# Computed band gap and lattice parameter b for a set of crystals of space group P2_1/m that contain tin

Calculated band gap and lattice parameter b are given below for 7 crystals of space group P2_1/m that contain tin. All values were obtained with PBEsol using Quantum ESPRESSO 7.5.

| crystal | band gap (eV) | b (Å) |
|---|---|---|
| CuAg2Sn | 0.000 | 4.563 |
| Cu2PdSn | 0.000 | 4.417 |
| MgSnO2 | 1.727 | 3.508 |
| HfSn2N4 | 0.862 | 3.462 |
| HfSnO4 | 2.722 | 3.454 |
| GeSn2N4 | 0.558 | 3.309 |
| Si2SnN4 | 2.193 | 3.057 |

Where the band gap is larger, the lattice parameter b is usually smaller, although the relation is not strict. MgSnO2 and GeSn2N4 run against this trend. The band gap of MgSnO2 is larger (1.727 eV versus 0.558 eV), while its lattice parameter b is larger (3.508 Å versus 3.309 Å).